# Table of mean nearest-neighbour distance and minimum direct gap for crystals of space group R3m

The mean nearest-neighbour distance and minimum direct gap of 16 crystals of space group R3m follow. They were calculated with VASP, using LDA. Mean atomic mass comes from the chemical formula alone, not from the calculations.

| crystal | mean nearest-neighbour distance (Å) | minimum direct gap (eV) | mean atomic mass (u) |
|---|---|---|---|
| GeC | 1.9757 | 3.255 | 42.32 |
| CaSnO3 | 2.0676 | 2.768 | 41.36 |
| WSeS | 2.4342 | 1.875 | 98.29 |
| WTeSe | 2.5850 | 1.452 | 130.14 |
| Si3GeO8 | 1.6097 | 4.753 | 23.74 |
| ZnHgS2 | 2.3525 | 0.329 | 82.52 |
| CdZnS2 | 2.3475 | 1.246 | 60.48 |
| MgHgSe2 | 2.5729 | 0.193 | 95.71 |
| TiCdAsP | 2.3723 | 1.136 | 66.54 |
| ZnCdSeS | 2.3751 | 1.052 | 72.21 |
| GaSe | 2.4232 | 0.772 | 74.35 |
| KNbO3 | 2.0937 | 2.515 | 36.00 |
| MgSiN2 | 1.7747 | 1.737 | 20.10 |
| MgPbS2 | 2.5131 | 1.586 | 73.91 |
| NaNbO3 | 2.0205 | 3.027 | 32.78 |
| AlBPN | 1.7549 | 1.669 | 20.69 |

- The minimum direct gap ranges from 0.193 eV for MgHgSe2 to 4.753 eV for Si3GeO8.
- The minimum direct gap and the mean nearest-neighbour distance tend to move in opposite directions. A larger minimum direct gap usually comes with a smaller mean nearest-neighbour distance.
- Not every pair fits. For WSeS the minimum direct gap is 1.875 eV and the mean nearest-neighbour distance is 2.4342 Å. For CdZnS2 they are 1.246 eV and 2.3475 Å. The mean nearest-neighbour distance of WSeS is larger, although its minimum direct gap is larger.
- Of the crystals listed, 4 contain oxygen. Mean minimum direct gap: 3.266 eV. Mean for the remainder: 1.359 eV.

The calculations describe each crystal but not its preparation. Some of these crystals are purely theoretical.